Table of ionisation energy and band gap for films with (001) faces

This table holds calculated ionisation energy and band gap for 10 films with (001) faces. The method is PBEsol, and the program is CP2K. The geometries come from an earlier relaxation with r2SCAN, not from the method used for the values.

```
crystal        crystal structure              film  ionisation energy (eV)  band gap (eV)
HfMoN2O2(001)               C2/m            13.0 Å                     7.0            1.2
BiPO4(001)                  Cmcm            14.4 Å                     7.2            3.9
SiGeO4(001)              P-42_1m             5.6 Å                     8.2            2.9
Sr2PdO3(001)                Immm            12.7 Å                     2.8            0.2
SiGe2(001)                  C2/c  12.9 Å, H-capped                     4.1            0.8
MgHf2O5(001)                Cmcm            10.4 Å                     5.4            3.7
NbAlO4(001)                 C2/m             6.2 Å                     6.9            3.6
Hf2N2O(001)                 C2/c             9.6 Å                     2.6            0.8
BaCuO2(001)                 Cmcm             4.0 Å                     3.8            0.5
LuAgSe2(001)          P2_12_12_1             6.7 Å                     6.2            2.3
```

Crystals with a larger band gap mostly have a higher ionisation energy too. Compare MgHf2O5(001) and HfMoN2O2(001). The band gap of MgHf2O5(001) is larger, 3.7 eV against 1.2 eV, but its ionisation energy is lower: 5.4 eV against 7.0 eV.